I ran PBE+D2 calculations in ABINIT for 10 crystals of two elements, and the table collects the resulting band gaps. All structures used here come from an earlier relaxation with PBE+D3(BJ). The average atomic mass is just a consequence of the composition, so it is not an output of the calculations.

```
crystal  structure  mean atomic mass (u)  band gap (eV)
ZnO       P6_3/mmc                 40.69          0.798
ZnO       P4_2/mnm                 40.69          0.880
ZnO       wurtzite                 40.69          0.843
ZnO      rock salt                 40.69          0.919
GaS          P-6m2                 50.89          1.528
GaS         P6_3mc                 50.89          1.530
MoS2      P6_3/mmc                 53.36          0.768
MoS2           R3m                 53.36          0.755
MoSe2     P6_3/mmc                 84.63          0.722
Sb2Te3        R-3m                125.26          0.000
```

If you compare band gaps and mean atomic masses, the crystals with the larger band gaps mostly have the lower mean atomic masses. An example that does not fit is GaS (P-6m2) against ZnO (P6_3/mmc): 1.528 eV against 0.798 eV in band gap, but 50.89 u against 40.69 u in mean atomic mass, so the mean atomic mass of GaS (P-6m2) is higher.